This entry collects the change in volume per atom and distance to the site's neighbours of 15 point defects in crystals that contain selenium. The values are results of rVV10 calculations performed with the unnamed code.

```
crystal     crystal structure                      defect  change in volume (%)  mean distance to neighbours (Å)
Pt5Te2Se8                P3m1  Cl-doped, cell of 60 atoms                   0.0                           2.6590
NbSn2Se3S3               P3m1  Te-doped, cell of 36 atoms                   1.0                           2.8768
W2Se3S                   P3m1   P-doped, cell of 24 atoms                  -0.3                           2.4462
WTeSe                  P6_3mc  Sb-doped, cell of 24 atoms                   0.9                           2.7641
MoSe2                P6_3/mmc                     12.5% V                  -0.6                           2.5206
MoTeSe                  P-6m2  Br-doped, cell of 24 atoms                   1.0                           2.7043
GeSe                     Pnma   S-doped, cell of 32 atoms                  -0.6                           2.4979
NbWSe2S2                   Pm                     12.5% P                  -0.1                           2.4622
NbSe2                P6_3/mmc  Sb-doped, cell of 24 atoms                   3.0                           2.8136
Sb2Se3                   Pnma  As-doped, cell of 40 atoms                  -0.3                           2.7686
ZrSeS                      Cm  Ga-doped, cell of 36 atoms                  -0.1                           2.7868
WMo3Te6Se2               P3m1   V-doped, cell of 36 atoms                  -0.4                           2.6311
NbWSe3S                  Pmm2   V-doped, cell of 24 atoms                  -1.2                           2.4697
ZrSe3                  P2_1/m  Al-doped, cell of 32 atoms                  -2.3                           2.3974
Bi3Se4                   R-3m  Sn-doped, cell of 28 atoms                  -0.1                           3.0999
```

The change in volume per atom ranges from -2.3 % for Al-doped ZrSe3 to 3.0 % for Sb-doped NbSe2. The change in volume per atom generally increases with the distance to the site's neighbours. Where the distance to the site's neighbours is larger, the change in volume per atom is for the most part larger too.

Compare Sn-doped Bi3Se4 and Br-doped MoTeSe: the distance to the site's neighbours is larger for Sn-doped Bi3Se4 (3.0999 Å against 2.7043 Å), whereas the change in volume per atom of Sn-doped Bi3Se4 is smaller (-0.1 % against 1.0 %). This does not follow the tendency. Sb-doped NbSe2 and Ga-doped ZrSeS have nearly the same distance to the site's neighbours (2.8136 Å and 2.7868 Å) but clearly different values of change in volume per atom (3.0 % and -0.1 %).